## Calculated band gaps of crystals of two elements

For 7 crystals of two elements, the band gaps were calculated with vdW-DF in SIESTA and are given in the table. Structures had been relaxed with PBE+D3(BJ) before these calculations. The formula alone determines the mean atomic mass given in the table.

```json
[
  {"crystal": "VS2", "structure": "P6_3/mmc", "band gap (eV)": 0.00, "mean atomic mass (u)": 38.4},
  {"crystal": "TiSe2", "structure": "CdI2 type", "band gap (eV)": 0.00, "mean atomic mass (u)": 68.6},
  {"crystal": "VSe2", "structure": "CdI2 type", "band gap (eV)": 0.00, "mean atomic mass (u)": 69.6},
  {"crystal": "GaSe", "structure": "R3m", "band gap (eV)": 0.87, "mean atomic mass (u)": 74.3},
  {"crystal": "As2Se3", "structure": "P2_1/c", "band gap (eV)": 1.00, "mean atomic mass (u)": 77.4},
  {"crystal": "Bi2Se3", "structure": "R-3m", "band gap (eV)": 0.30, "mean atomic mass (u)": 131.0},
  {"crystal": "BiI3", "structure": "R-3", "band gap (eV)": 2.43, "mean atomic mass (u)": 147.4}
]
```

Band gap and mean atomic mass tend to rise together in this table. Compare GaSe with Bi2Se3: band gap 0.87 eV against 0.30 eV, mean atomic mass 74.3 u against 131.0 u. The band gap of GaSe is larger, yet its mean atomic mass is lower.